Calculated values of minimum direct gap, ionisation energy and electron affinity across films with (110) faces

The table below collects the minimum direct gap, ionisation energy and electron affinity for 13 films with (110) faces. Every value comes from a PBEsol calculation carried out in GPAW.

\begin{tabular}{lrrrrr}
\hline
crystal & crystal structure & film & minimum direct gap (eV) & ionisation energy (eV) & electron affinity (eV) \\
\hline
HgTe(110) & zinc blende & 11.5 Å & 0.4 & 4.8 & 4.418 \\
AlSb(110) & zinc blende & 15.2 Å & 1.2 & 4.9 & 4.391 \\
Al3Sb2P(110) & – & 13 Å, P at the surface & 0.5 & 5.0 & 4.433 \\
ZnTe(110) & zinc blende & 10.7 Å & 1.7 & 5.2 & 3.436 \\
Ag3IBr2(110) & I4/mmm & 11.6 Å & 1.5 & 5.3 & 4.353 \\
Cd2SeS(110) & P4/mmm & 5.5 Å & 1.6 & 5.3 & 4.662 \\
GaInS3(110) & C2/m & 11.0 Å & 0.3 & 5.6 & 5.333 \\
H4BrN(110) & P-43m & 5.6 Å & 3.9 & 5.7 & 1.847 \\
CdS(110) & zinc blende & 8.2 Å & 1.6 & 6.0 & 4.339 \\
Ta2O5(110) & Cmmm & 11.0 Å & 2.8 & 6.5 & 4.218 \\
SnO2(110) & I4\_1/amd & 7.1 Å & 1.7 & 6.8 & 5.204 \\
TiO2(110) & rutile & 13.0 Å & 2.1 & 7.4 & 5.340 \\
TaBO4(110) & I4\_1/amd & 8.8 Å & 3.3 & 8.0 & 4.668 \\
\hline
\end{tabular}

A larger minimum direct gap mostly goes together with a higher ionisation energy in this set, with some exceptions. One departure from this trend is AlSb(110): its minimum direct gap of 1.2 eV is larger than that of GaInS3(110) (0.3 eV), yet its ionisation energy, 4.9 eV, is lower than the 5.6 eV of GaInS3(110). Taken together, the 4 crystals in the table that contain oxygen reach a mean minimum direct gap of 2.5 eV, while the others average 1.4 eV.